For each of 8 crystals that contain oxygen, transverse speed of sound and longitudinal speed of sound are given. These were obtained with r2SCAN+rVV10, run in the unnamed plane-wave code.

| crystal | transverse speed of sound (km/s) | longitudinal speed of sound (km/s) |
|---|---|---|
| Be3CoO4 (I-42m) | 5.2 | 9.4 |
| MgTiO3 (R3c) | 4.8 | 8.8 |
| CaZr2PbO6 (Cmmm) | 3.8 | 6.7 |
| ScAlGa2O6 (P-6m2) | 3.5 | 7.6 |
| MgHf2ZnO6 (R3) | 2.9 | 5.8 |
| BaO2 (I4/mmm) | 2.7 | 4.9 |
| ZrTiPb2O6 (P4mm) | 2.6 | 4.9 |
| BaPbO2 (R-3m) | 1.5 | 3.1 |

A tendency is seen: as the longitudinal speed of sound rises, the transverse speed of sound mostly rises with it. Against this trend, the transverse speed of sound of ScAlGa2O6 (3.5 km/s) is lower than that of CaZr2PbO6 (3.8 km/s), even though the longitudinal speed of sound of ScAlGa2O6 (7.6 km/s) is higher than that of CaZr2PbO6 (6.7 km/s).

At 9.4 km/s, the longitudinal speed of sound of Be3CoO4 is the highest in the table. The lowest is that of BaPbO2, at 3.1 km/s. Averaged over the 3 crystals that contain lead, the longitudinal speed of sound is 4.9 km/s. Over the remaining crystals it is 7.3 km/s.